The table below lists the mean nearest-neighbour distance and product of resistivity and mean free path of 9 elemental crystals, all calculated with PBE in GPAW.

| crystal | structure | mean nearest-neighbour distance (Å) | resistivity × mean free path (×10⁻¹⁶ Ω m²) |
|---|---|---|---|
| Al | I4_1/amd | 2.7315 | 4.82 |
| Sr | bcc | 4.1148 | 32.12 |
| La | fcc | 3.7343 | 7.93 |
| Ag | P6_3/mmc | 2.9167 | 8.79 |
| K | fcc | 4.7001 | 22.04 |
| Bi | bcc | 3.4507 | 6.63 |
| Al | fcc | 2.8561 | 5.00 |
| Pb | fcc | 3.5554 | 8.45 |
| Ni | fcc | 2.4865 | 4.16 |

The smallest mean nearest-neighbour distance is found for Ni (2.4865 Å), the largest mean nearest-neighbour distance for K (4.7001 Å). Crystals with a larger product of resistivity and mean free path tend to have a larger mean nearest-neighbour distance as well. One deviation concerns Ag and La, where the product of resistivity and mean free path is larger for Ag (8.79 ×10⁻¹⁶ Ω m², compared with 7.93 ×10⁻¹⁶ Ω m² for La) but the mean nearest-neighbour distance of Ag (2.9167 Å) is smaller than that of La (3.7343 Å).